Calculated bulk modulus, Debye temperature and Young's modulus of crystals that contain aluminium

All bulk modulus, Debye temperature and Young's modulus values in the following table come from MACE-MPA-0 calculations in MACE. The table covers 12 crystals that contain aluminium.

```
crystal          structure  bulk modulus (GPa)  elastic Debye temperature (K)  Young's modulus (GPa)
TaNbAl2O8             Immm                 199                          638.0                    270
Y2Sc2AlInN6           P2/m                 181                          632.6                    270
Mn3Al2Re              Amm2                 170                          459.9                    236
Al4Ni3Pt                R3                 165                          440.1                    193
TaNb2Al9              Immm                 161                          609.6                    281
CdAl2O4               Pnma                 156                          494.8                    145
Al3Rh           Cu3Au type                 147                          417.9                    132
TiAl4Mo               Amm2                 141                          486.6                    157
Al2Ni2Cu3Ag3            Pm                 107                          299.7                    101
AlInSbP               Pmm2                  60                          266.6                     68
Al2Ga2In2SbAs5          C2                  58                          262.5                     69
AlGa3In2Sb6           P31m                  47                          220.2                     59
```

I see a tendency for Debye temperature and Young's modulus to go up together, with some exceptions. Among the exceptions I count CdAl2O4 and Mn3Al2Re. Here the crystal with the higher Debye temperature, CdAl2O4 (494.8 K against 459.9 K), has the lower Young's modulus (145 GPa against 236 GPa).